Crystals that contain nitrogen compared by minimum direct gaps

Using CP2K at the rev-vdW-DF2 level, we computed the minimum direct gaps of 11 crystals that contain nitrogen. The table collects these results. Before the calculations, all structures were relaxed with a different method, PBEsol. Unlike the other values, the mean atomic mass needs no calculation beyond the formula.

```
crystal    structure  minimum direct gap (eV)  mean atomic mass (u)
Sc2GaInN4       P2/m                     1.88                 41.31
Sc2InN3         Immm                     1.64                 41.13
Ta3Al3N8          Pm                     2.46                 52.56
Sc4AlN5         I4/m                     1.13                 27.68
CaScTlN2         R3m                     2.01                 63.49
ScAlIn2N4       Cmmm                     1.02                 44.70
CsCSN           Pnma                     4.43                 47.75
ScAlN2      I4_1/amd                     1.06                 24.99
V3Al3N8           Pm                     0.90                 24.70
Al3As3N8          Pm                     0.98                 29.84
Sc2AlN3         Immm                     1.60                 26.49
```

Crystals with a larger minimum direct gap mostly have a higher mean atomic mass as well, although this is a tendency rather than a strict rule. Compare Sc2AlN3 with ScAlIn2N4. Although Sc2AlN3 has the larger minimum direct gap of the two (1.60 eV against 1.02 eV), its mean atomic mass of 26.49 u is lower than the 44.70 u of ScAlIn2N4.

The minimum direct gap is largest for CsCSN, at 4.43 eV, and smallest for V3Al3N8, at 0.90 eV. Split the table into the 7 crystals that contain aluminium and the rest. The mean minimum direct gap is 1.31 eV in the first group and 2.49 eV in the second.